This entry recorded the ionisation energy and minimum direct gap of 7 films that contain indium. All values were calculated at the r2SCAN+D3(BJ) level with VASP 6.6.1. Before these calculations, all structures had been relaxed using PBEsol.

```
crystal          crystal structure                    film  ionisation energy (eV)  minimum direct gap (eV)
GaInSb2(11-20)                P3m1                   8.9 Å                    4.96                     1.42
InCuO2(11-20)             P6_3/mmc                   6.6 Å                    4.72                     0.58
In3SbP2(010)                  Imm2                  12.9 Å                    4.78                     0.81
InN(110)               zinc blende                   8.8 Å                    5.36                     0.69
Al2InSbAs2(010)               Imm2                   4.2 Å                    4.91                     1.31
Al2InAsP2(010)                Imm2                  12.0 Å                    5.46                     1.84
In2BiP(110)                      –  8 Å, Bi at the surface                    3.72                     0.39
```

Al2InAsP2(010) showed the largest minimum direct gap in the table (1.84 eV), while the smallest minimum direct gap, 0.39 eV, was found for In2BiP(110). A larger minimum direct gap mostly went together with a higher ionisation energy. Not every crystal followed this tendency. Al2InSbAs2(010), with a minimum direct gap of 1.31 eV, had a larger minimum direct gap than InN(110) (0.69 eV), yet its ionisation energy of 4.91 eV was lower than the 5.36 eV of InN(110).